### A comparison of formation energy and density of states near the Fermi level among crystals of space group Pmn2_1 that contain germanium

The entries of the following table give the formation energy and density of states near the Fermi level of 11 crystals of space group Pmn2_1 that contain germanium, as computed with PBEsol in Quantum ESPRESSO. The column for the mean atomic mass requires no calculation, as its values are determined by the chemical formula alone.

| crystal | mean atomic mass (u) | formation energy (eV/atom) | DOS within 0.2 eV of the Fermi level (states/eV per atom) |
|---|---|---|---|
| ZrNiSiGe | 62.66 | −0.59 | 0.3 |
| TiNiGe2 | 62.95 | −0.39 | 0.4 |
| ZrNiGe2 | 73.79 | −0.52 | 0.4 |
| NiIrSiGe | 87.91 | −0.54 | 0.2 |
| HfNiGe2 | 95.61 | −0.43 | 0.4 |
| NiAuGe2 | 100.23 | −0.09 | 0.5 |
| CuAuGe2 | 101.44 | 0.07 | 0.3 |
| AuRuGe2 | 110.82 | −0.12 | 0.3 |
| AgIrGe2 | 111.34 | −0.06 | 0.3 |
| AuPdGe2 | 112.16 | −0.22 | 0.4 |
| AuIrGe2 | 133.61 | −0.13 | 0.3 |

The two ends of the range in formation energy are marked by CuAuGe2, with 0.07 eV/atom, and by ZrNiSiGe, with −0.59 eV/atom. Sorting the crystals by formation energy reveals a general tendency for the mean atomic mass to be higher where the formation energy is higher. Comparing CuAuGe2 with AuIrGe2 shows a departure from the tendency: CuAuGe2 has the higher formation energy (0.07 eV/atom versus −0.13 eV/atom) but the lower mean atomic mass (101.44 u versus 133.61 u). A further exception is found in NiAuGe2 and AuPdGe2. With −0.09 eV/atom, NiAuGe2 has a higher formation energy than AuPdGe2, which has −0.22 eV/atom, but the mean atomic mass of NiAuGe2, 100.23 u, is lower than the 112.16 u of AuPdGe2. For the 6 crystals that contain nickel, the formation energy averages −0.43 eV/atom. The remaining entries average −0.09 eV/atom. No steady rise or fall of the formation energy is seen in TiNiGe2 −0.39 eV/atom, ZrNiGe2 −0.52 eV/atom, HfNiGe2 −0.43 eV/atom, a series whose members differ only in one element taken from successive rows of the same group.